## Summary of computed band gap and volume per atom for crystals that contain tellurium

For 16 crystals that contain tellurium, the band gap and volume per atom were calculated with AM05 using Quantum ESPRESSO. The results are given in the table below.

| crystal | structure | band gap (eV) | volume per atom (Å³) |
|---|---|---|---|
| MnTe | NiAs type | 0.00 | 21.62 |
| Zn4TeSe3 | Pm-3m | 0.00 | 19.45 |
| LaTe | rock salt | 0.00 | 32.74 |
| CdHgTeSe | R3m | 0.00 | 31.81 |
| Cd4TeSe3 | Pm-3m | 0.00 | 23.60 |
| HgTe | zinc blende | 0.00 | 35.28 |
| SnTe | rock salt | 0.00 | 31.25 |
| SnPbTe2 | R-3m | 0.26 | 32.46 |
| CdTe | wurtzite | 0.70 | 34.88 |
| ZnTe | wurtzite | 1.29 | 28.30 |
| Mg2TeS | R3m | 1.47 | 27.86 |
| BaTe | rock salt | 1.54 | 42.83 |
| MgZn2BeTe4 | P3m1 | 1.69 | 27.99 |
| Ca4TeSe3 | Pm-3m | 1.80 | 27.05 |
| MgTe | zinc blende | 2.42 | 33.83 |
| TeO2 | P4_12_12 | 2.81 | 14.97 |

The data gave no indication that the volume per atom and the band gap were related.